### Computed net spin moment per atom, density and band gap of crystals of two elements

Tabulated are calculated net spin moment per atom, density and band gap (LDA+U, VASP) for 7 crystals of two elements.

```
crystal  structure  net moment per atom (μB)  density (g/cm³)  band gap (eV)
MnF2        rutile                     1.667            4.115            2.1
NiO           R-3m                     0.000            7.470            2.8
VCl2     CdI2 type                     1.000            3.261            2.5
GdAs     rock salt                     3.502            8.030            0.0
GdP      rock salt                     3.499            7.008            0.0
GdSb     rock salt                     3.511            8.059            0.0
GdBi     rock salt                     3.513            9.971            0.0
```

The density is highest for GdBi, at 9.971 g/cm³, and lowest for VCl2, at 3.261 g/cm³. A higher density tends to go with a larger net spin moment per atom. Compared with MnF2, NiO has a higher density, 7.470 g/cm³ against 4.115 g/cm³, but a smaller net spin moment per atom, 0.000 μB against 1.667 μB. Averaged over the 4 crystals that contain gadolinium, the density is 8.267 g/cm³. The remaining crystals average 4.949 g/cm³.